Here we look at 13 films that contain germanium. For each one the table gives ionisation energy and mean nearest-neighbour distance, calculated with PBEsol using Quantum ESPRESSO.

\begin{tabular}{lrrrr}
\hline
crystal & crystal structure & film & ionisation energy (eV) & mean nearest-neighbour distance (Å) \\
\hline
Ge2SnTe2Se(11-20) & P3m1 & 8.4 Å & 4.692 & 2.709 \\
Sc2GeTe2Se2(100) & Imm2 & 14.0 Å & 4.488 & 2.657 \\
VGe2Sb(11-20) & R3m & 3.6 Å & 4.791 & 2.409 \\
PtGeSe(100) & Pca2\_1 & 6.0 Å & 5.536 & 2.402 \\
Ti2NiPtGe2(11-20) & R3m & 8.1 Å & 4.237 & 2.389 \\
Co2GeSeS2(001) & P2\_1 & 16.6 Å & 5.083 & 2.222 \\
GeSnO4(100) & Cmmm & 12.9 Å & 8.001 & 1.909 \\
CdGeN2(11-20) & P3m1 & 4.9 Å & 5.368 & 1.896 \\
MgGeN2(11-20) & R3m & 9.6 Å & 4.912 & 1.857 \\
Zn2GeO4(110) & I-42d & 12.6 Å & 7.524 & 1.813 \\
SiGeO4(010) & P2\_1/c & 6.5 Å & 8.531 & 1.759 \\
Al2Ge2O7(001) & C2/c & 13.7 Å & 7.900 & 1.749 \\
GeO2(0001) & P3\_221 & 5.7 Å & 8.135 & 1.701 \\
\hline
\end{tabular}

- Most crystals with a higher ionisation energy have a smaller mean nearest-neighbour distance. This is a tendency, not a strict rule.
- The tendency does not hold everywhere. Take PtGeSe(100) and MgGeN2(11-20). The ionisation energy of PtGeSe(100) is 5.536 eV and that of MgGeN2(11-20) is 4.912 eV, so PtGeSe(100) has the higher ionisation energy. Even so, the mean nearest-neighbour distance of PtGeSe(100) is larger than that of MgGeN2(11-20), 2.402 Å compared with 1.857 Å.
- Another exception is Ge2SnTe2Se(11-20) compared with Ti2NiPtGe2(11-20). Ge2SnTe2Se(11-20) has the higher ionisation energy, 4.692 eV against 4.237 eV. Yet its mean nearest-neighbour distance is larger, 2.709 Å compared with 2.389 Å.
- The largest mean nearest-neighbour distance in this set belongs to Ge2SnTe2Se(11-20), and the smallest mean nearest-neighbour distance belongs to GeO2(0001). Their values are 2.709 Å and 1.701 Å.